**Table: shear modulus and Debye temperature of crystals of three elements**

This table covers 16 crystals of three elements. It shows shear modulus and Debye temperature. These were computed with PBEsol, using the unnamed plane-wave code. Mean atomic mass comes from the formula alone. No calculation is needed.

| crystal | shear modulus (GPa) | mean atomic mass (u) | elastic Debye temperature (K) |
|---|---|---|---|
| In2NiS4 (spinel) | 26.05 | 59.51 | 282 |
| CuPtMo6 (Pm-3) | 112.28 | 104.29 | 421 |
| CaPbH4 (Pmn2_1) | 17.71 | 41.88 | 255 |
| ZrHf3N4 (I4/mmm) | 163.49 | 85.34 | 534 |
| Al5InSb6 (Pmm2) | 27.55 | 81.69 | 263 |
| MgV2O4 (spinel) | 49.86 | 27.17 | 521 |
| CaIn2O4 (spinel) | 39.13 | 47.67 | 367 |
| CuIrW2 (Pmm2) | 120.87 | 155.86 | 355 |
| CsLuS2 (R-3m) | 29.81 | 93.00 | 251 |
| FeCo3Ge (Cmcm) | 89.66 | 61.05 | 468 |
| NbAl5Rh4 (P4/mmm) | 102.40 | 63.95 | 504 |
| MgNi2Te3 (P6_322) | 23.29 | 87.42 | 222 |
| LiInTe2 (Fd-3m) | 20.96 | 94.24 | 209 |
| SrMgSi (P-6m2) | 24.20 | 46.67 | 319 |
| Ta4NbP5 (P-6m2) | 129.69 | 97.16 | 468 |
| HfTaC (R3m) | 56.36 | 123.82 | 275 |

- There is a tendency here. A higher Debye temperature mostly means a higher shear modulus.
- The tendency does not hold for MgV2O4 and CuIrW2. The Debye temperature is 521 K for MgV2O4 and 355 K for CuIrW2. The shear modulus is 49.86 GPa for MgV2O4 and 120.87 GPa for CuIrW2, so lower for MgV2O4.
- SrMgSi and CsLuS2 are another exception. The Debye temperature of SrMgSi is higher, 319 K against 251 K. Yet its shear modulus is lower: 24.20 GPa against 29.81 GPa.